The table below lists the shortest interatomic distance, volume per atom, density and width of the top valence band of 11 crystals that contain aluminium. All values were calculated with PBEsol in the unnamed code.

| crystal | shortest distance (Å) | volume per atom (Å³) | density (g/cm³) | top valence band width (eV) |
|---|---|---|---|---|
| LuAlO3 (P6_3/mmc) | 1.83 | 11.26 | 7.37 | 0.7 |
| LaAlO3 (R-3c) | 1.90 | 10.79 | 6.58 | 0.5 |
| AlSb (zinc blende) | 2.67 | 29.18 | 4.23 | 2.7 |
| Al2O3 (corundum) | 1.86 | 8.56 | 3.96 | 0.6 |
| AlAs (zinc blende) | 2.46 | 22.84 | 3.70 | 2.8 |
| AlHO2 (Pnnm) | 1.21 | 6.93 | 3.59 | 1.2 |
| AlN (P6_3/mmc) | 1.91 | 9.77 | 3.48 | 2.7 |
| Al2CdS4 (I-4) | 2.26 | 22.11 | 3.16 | 0.5 |
| Al2O3 (Amm2) | 1.75 | 12.49 | 2.71 | 1.1 |
| AlN (Pm-3n) | 1.89 | 12.72 | 2.68 | 1.5 |
| AlP (zinc blende) | 2.37 | 20.46 | 2.35 | 2.8 |

Of all crystals in the table, AlSb has the largest shortest interatomic distance, at 2.67 Å, and AlHO2 the smallest, at 1.21 Å. As a rule, where the volume per atom is larger, the shortest interatomic distance is larger too. The volume per atom of Al2O3 (Amm2) is larger than that of AlN (P6_3/mmc), 12.49 Å³ compared with 9.77 Å³, and still its shortest interatomic distance is smaller: 1.75 Å for Al2O3 (Amm2), 1.91 Å for AlN (P6_3/mmc). Splitting the table into the 5 crystals that contain oxygen and the rest gives mean shortest interatomic distance values of 1.71 Å and 2.26 Å. The shortest interatomic distance increases step by step in the series AlP 2.37 Å, AlAs 2.46 Å, AlSb 2.67 Å, in which one element descends through its group.